**Density, volume per atom and density of states near the Fermi level of crystals of four elements**

Values of density, volume per atom and density of states near the Fermi level for 6 crystals of four elements are given below. They were calculated with SIESTA at the vdW-DF2 level.

```
crystal,structure,density (g/cm³),volume per atom (Å³),DOS within 0.2 eV of the Fermi level (states/eV per atom)
HfTi2CN2,P3m1,7.728,11.254,0.412
Zr2HfTiSi4,Pm,6.056,17.863,0.301
Ti4ZnGeC2,P-6m2,5.039,14.562,0.534
Ti4ZnGaC2,P-6m2,4.952,14.695,0.643
Ti4ZnSiC2,P-6m2,4.503,14.240,0.539
KCuMoN2,P-4m2,4.239,17.754,0.658
```

The density of states near the Fermi level and the density tend to move in opposite directions in this table. Compare HfTi2CN2 with Zr2HfTiSi4. The density of states near the Fermi level is 0.412 states/eV per atom for HfTi2CN2 and 0.301 states/eV per atom for Zr2HfTiSi4. The density is 7.728 g/cm³ for HfTi2CN2 and 6.056 g/cm³ for Zr2HfTiSi4, so HfTi2CN2 has the higher density despite its higher density of states near the Fermi level.